### Outward shift of the neighbours and gap between filled and empty levels across a set of point defects in crystals that contain selenium

The following table summarises calculated outward shift of the neighbours and gap between filled and empty levels for 13 point defects in crystals that contain selenium, obtained with PBEsol in the unnamed code.

| crystal | crystal structure | defect | mean outward shift of neighbours (Å) | gap between filled and empty levels (eV) |
|---|---|---|---|---|
| Cd3SeS2 | Cm | Se vacancy (site 1 of 2), cell of 35 atoms | −0.36 | 1.44 |
| Zn3Cd4SeS6 | R3m | Cd vacancy (site 2 of 4), cell of 41 atoms | −0.22 | 0.00 |
| Pb2TeSe | P-1 | Se-on-Te antisite, cell of 32 atoms | −0.10 | 0.40 |
| Pt3Se4S2 | C2/m | Pt-on-Se antisite, cell of 27 atoms | −0.08 | 0.00 |
| TaNbWSe4S2 | – | S vacancy (next to 2 Ta and 1 W), sheet, cell of 26 atoms | −0.05 | 0.15 |
| Zn2InCuSe4 | I-42m | Cu-on-Se antisite, cell of 32 atoms | −0.04 | 0.00 |
| MgZn6Te2Se5 | R3m | Se vacancy (site 1 of 5), cell of 41 atoms | −0.03 | 0.27 |
| GeSn4Te4Se | Cm | Se-on-Sn antisite (site 4 of 4), cell of 30 atoms | 0.01 | 0.00 |
| As2Se3 | – | As-on-Se antisite (site 1 of 2), sheet, cell of 30 atoms | 0.02 | 0.26 |
| Pb3SeS2 | Immm | Pb-on-Se antisite, cell of 30 atoms | 0.04 | 0.00 |
| Sn3Pb3Se5S | P3m1 | Pb vacancy (site 2 of 3), cell of 35 atoms | 0.07 | 0.00 |
| Zn2Hg3Te4Se | R3m | Zn vacancy (next to 3 Se and 1 Te), cell of 29 atoms | 0.08 | 0.00 |
| Hf3SnSe2S6 | – | S vacancy (next to 2 Hf and 1 Sn), sheet, cell of 35 atoms | 0.20 | 0.55 |

Among all entries, the largest outward shift of the neighbours is found for the S vacancy in Hf3SnSe2S6 and the smallest outward shift of the neighbours for the Se vacancy in Cd3SeS2, with values of 0.20 Å and −0.36 Å respectively. No clear relation between the outward shift of the neighbours and the gap between filled and empty levels is apparent in this table. The 3 crystals that contain tin have a mean outward shift of the neighbours of 0.09 Å, while the mean for the remaining crystals is −0.07 Å.